## Electron affinity, band gap and mean nearest-neighbour distance of films with (001) faces that contain oxygen

The following table contains electron affinity, band gap and mean nearest-neighbour distance for 16 films with (001) faces that contain oxygen. The values were calculated with VASP 6.6.1 at the PBE level.

| crystal | crystal structure | film | electron affinity (eV) | band gap (eV) | mean nearest-neighbour distance (Å) |
|---|---|---|---|---|---|
| NaTmO2(001) | I4_1/amd | 5.1 Å | 3.793 | 0.36 | 2.2354 |
| SnO2(001) | Pbcn | 5.3 Å | 6.522 | 0.81 | 2.0249 |
| LaInO3(001) | Pnma | 8.7 Å | 3.537 | 1.92 | 2.1992 |
| SrO(001) | rock salt | 10.4 Å | 1.187 | 2.37 | 2.5183 |
| NaGdO2(001) | I4_1/amd | 8.0 Å | 1.527 | 2.44 | 2.2942 |
| BaO2(001) | I4/mmm | 10.4 Å | 1.923 | 2.48 | 1.9001 |
| Al4SiO8(001) | C2/m | 22.3 Å | 3.931 | 2.57 | 1.7790 |
| Ba2HfO4(001) | I4/mmm | 20.3 Å | 0.940 | 2.67 | 2.2848 |
| NaLuO2(001) | I4_1/amd | 5.0 Å | 1.778 | 2.80 | 2.1864 |
| CaO(001) | rock salt | 14.5 Å | 1.136 | 2.93 | 2.3859 |
| PbCO3(001) | Pnma | 4.3 Å | 2.452 | 3.33 | 1.5259 |
| SrZrO3(001) | Pnma | 5.8 Å | 1.990 | 3.33 | 2.0988 |
| SiO2(001) | – | 9 Å, O at the surface | 4.502 | 3.59 | 1.5962 |
| NbAlO4(001) | C2/m | 6.2 Å | 3.149 | 3.66 | 1.8747 |
| SiGeO4(001) | P2/c | 4.7 Å | 4.089 | 3.71 | 1.6502 |
| ScAlO3(001) | C2/m | 6.4 Å | 2.373 | 3.87 | 1.9345 |

The largest electron affinity in the table is found for SnO2(001) (6.522 eV), the smallest for Ba2HfO4(001) (0.940 eV). Where the mean nearest-neighbour distance is larger, the electron affinity is, as a rule, smaller. Against this trend, the electron affinity of SnO2(001) (6.522 eV) is larger than that of PbCO3(001) (2.452 eV), even though the mean nearest-neighbour distance of SnO2(001) (2.0249 Å) is larger than that of PbCO3(001) (1.5259 Å). When the 3 crystals that contain silicon are taken separately, their mean electron affinity is 4.174 eV, against 2.485 eV for all others.